We calculated the effective hole mass, lattice parameter c, band gap and mean nearest-neighbour distance of 6 crystals of space group C2/m that contain oxygen with revTPSS in VASP. The table reports the results.

```
crystal,hole mass (mₑ),c (Å),band gap (eV),mean nearest-neighbour distance (Å)
Si3CO8,1.4,4.216,3.1,1.66
Si3GeO8,1.2,4.274,3.8,1.78
TiSi3O8,1.4,4.315,1.8,1.80
Si3SnO8,1.3,4.369,3.4,1.81
ZrSi3O8,1.6,4.374,3.2,1.81
NaCrO2,2.5,5.616,2.0,2.10
```

Crystals with a larger mean nearest-neighbour distance tend to have a larger lattice parameter c as well. At 5.616 Å, the lattice parameter c of NaCrO2 is the largest in the table. At the other end stands Si3CO8, with 4.216 Å.